### The formation energy, elastic constant C12 and elastic constant C44 of crystals of space group P3m1

Using UPET 0.3.1 at the PET-OMAD-S level, we obtain the formation energy, elastic constant C12 and elastic constant C44 for 12 crystals of space group P3m1. The table below summarizes them. The mean atomic mass does not come from the calculations. It follows directly from the formula.

| crystal | formation energy (eV/atom) | mean atomic mass (u) | C12 (GPa) | C44 (GPa) |
|---|---|---|---|---|
| Al5GaAs2N4 | -0.6573 | 34.2 | 93.30 | 50.4 |
| AlGa5N6 | -0.7557 | 38.3 | 131.80 | 89.0 |
| NbVCN | -0.7934 | 42.5 | 154.48 | 159.2 |
| Ta2NbSi3C6 | 0.0405 | 50.9 | 113.45 | 50.4 |
| HfV2CN2 | -1.1379 | 53.4 | 169.04 | 188.5 |
| GaIn4As3N8 | 0.2799 | 54.1 | 144.37 | 30.6 |
| Al2InSbAs2 | -0.2214 | 73.4 | 37.76 | 24.2 |
| GeSn2C | 0.6273 | 80.5 | 49.97 | 32.5 |
| MgZn2CdTe4 | -0.4822 | 97.2 | 33.30 | 13.8 |
| TaNbSi | -0.0528 | 100.6 | 103.75 | 86.7 |
| AlIn5Sb4As2 | -0.1041 | 103.2 | 31.02 | 19.2 |
| Cd3Te2Se | -0.4258 | 111.9 | 33.64 | 12.2 |

HfV2CN2 shows the highest elastic constant C12 in the table (169.04 GPa), while AlIn5Sb4As2 shows the lowest (31.02 GPa). On the whole, the elastic constant C44 grows with the elastic constant C12, although the trend admits exceptions. Compare GaIn4As3N8 with TaNbSi. The elastic constant C12 of GaIn4As3N8 is higher (144.37 GPa against 103.75 GPa), while its elastic constant C44 is lower (30.6 GPa against 86.7 GPa). If we separate the 5 crystals that contain nitrogen from the rest, their mean elastic constant C12 is 138.60 GPa, against 57.56 GPa for the remainder.